## Computed values: elastic constant C33 and mean nearest-neighbour distance of crystals that contain silver

The table below lists the elastic constant C33 and mean nearest-neighbour distance of 15 crystals that contain silver, all calculated with PET-MAD-S 1.6+D3(BJ) in UPET 0.3.1.

| crystal | C33 (GPa) | mean nearest-neighbour distance (Å) |
|---|---|---|
| KAgTe (P4/nmm) | 44 | 3.1016 |
| AgBiPCl (R3m) | 53 | 2.7291 |
| AlGaAg2Se4 (I-4) | 64 | 2.4537 |
| GaAgTeS (R3m) | 76 | 2.3893 |
| GaInAg2S4 (I-4) | 68 | 2.3671 |
| YAgS2 (P3m1) | 99 | 2.5551 |
| AgHF2 (R-3m) | 94 | 1.4612 |
| Ag4I3Cl (P3m1) | 30 | 2.7817 |
| AlGaAg2S4 (I-4) | 73 | 2.3285 |
| AlCd2AgTe4 (I-42m) | 53 | 2.6889 |
| GaAgSe2 (I-42d) | 62 | 2.4665 |
| AlCd2AgSe4 (I-42m) | 63 | 2.4819 |
| GaInAg2Te4 (I-4) | 53 | 2.6892 |
| Cu2AgPSe4 (I-42m) | 73 | 2.3351 |
| LuAgNF (R3m) | 74 | 2.3006 |

As a general pattern, the elastic constant C33 tends to be lower where the mean nearest-neighbour distance is larger. Some crystals may not follow it. Not every pair follows it. Compare YAgS2 and GaInAg2S4: the mean nearest-neighbour distance of YAgS2 is 2.5551 Å, that of GaInAg2S4 is 2.3671 Å, but for the elastic constant C33 we find 99 GPa for YAgS2 and 68 GPa for GaInAg2S4, so the elastic constant C33 of YAgS2 is higher. A quick scan shows that the elastic constant C33 ranges from 30 GPa for Ag4I3Cl up to 99 GPa for YAgS2.